# Calculated electron affinity, band gap and ionisation energy for films with (110) faces

The table lists 9 films with (110) faces with their electron affinity, band gap and ionisation energy. I calculated all values with PBE+D3(BJ) in Quantum ESPRESSO. Structures had been relaxed with PBEsol prior to these runs.

```
crystal       crystal structure                    film  electron affinity (eV)  band gap (eV)  ionisation energy (eV)
RbH(110)              rock salt                  12.6 Å                     0.9          2.293                    3.16
RbCl(110)             CsCl type                  16.5 Å                     1.1          4.354                    5.47
CsI(110)              rock salt                   5.4 Å                     1.5          3.819                    5.37
BaS(110)              rock salt                  15.7 Å                     2.1          1.687                    3.79
SrCaSbI(110)             P4/mmm                   9.9 Å                     3.0          0.453                    3.50
InAs(110)                     –  9 Å, As at the surface                     4.0          0.861                    4.88
ZnSe2(110)                 Pa-3                   8.8 Å                     4.2          0.920                    5.15
CdSe(110)           zinc blende                  12.9 Å                     4.5          1.177                    5.64
BAs(110)            zinc blende                  13.5 Å                     4.8          0.324                    5.09
```

BAs(110) has the largest electron affinity here (4.8 eV), while RbH(110) has the smallest (0.9 eV). On the whole, a larger electron affinity mostly comes with a smaller band gap here. I note an exception in CdSe(110) and SrCaSbI(110). The electron affinity is 4.5 eV for CdSe(110) and 3.0 eV for SrCaSbI(110), and the band gap is 1.177 eV and 0.453 eV, so the band gap of CdSe(110) is larger.